# Table of formation energy and density for crystals of four elements

Below are the formation energy and density of 16 crystals of four elements. All values come from calculations with PBE in VASP 6.6.1.

| crystal | structure | formation energy (eV/atom) | density (g/cm³) |
|---|---|---|---|
| HfTa6SiC4 | P-6m2 | -0.525 | 13.517 |
| HfTaSiGe | Pmmm | -0.302 | 11.029 |
| TaNbAsP | Pc | -0.784 | 9.386 |
| LuHfNbAl | Pmm2 | -0.030 | 9.365 |
| MnFe2Co2Ni | P4/mmm | -0.014 | 8.103 |
| KScHf2O6 | P4/mmm | -2.982 | 6.624 |
| InTl4AgH8 | Cmmm | 0.429 | 6.476 |
| GaIn2Tl2Sb5 | Imm2 | -0.018 | 6.058 |
| LiLaSn2O6 | P4/mmm | -2.029 | 5.874 |
| AlGa6As5N2 | Cm | -0.243 | 5.125 |
| Li4ZnCd3As4 | P-43m | -0.489 | 4.969 |
| Zn5Te2SeS2 | C222_1 | -0.609 | 4.942 |
| Ga6Sb3AsP2 | P31m | -0.203 | 4.942 |
| CaAl2SiPb | P3m1 | -0.137 | 4.470 |
| Al2Ga4Sb3P3 | Cm | -0.257 | 4.357 |
| Cs4InAgH8 | Cmmm | 0.051 | 3.278 |

The density ranges from 3.278 g/cm³ for Cs4InAgH8 to 13.517 g/cm³ for HfTa6SiC4. No clear connection between the density and the formation energy can be read from this table. If we take only the 3 crystals that contain tantalum, the mean density is 11.311 g/cm³. The crystals outside this group give a mean of 5.737 g/cm³.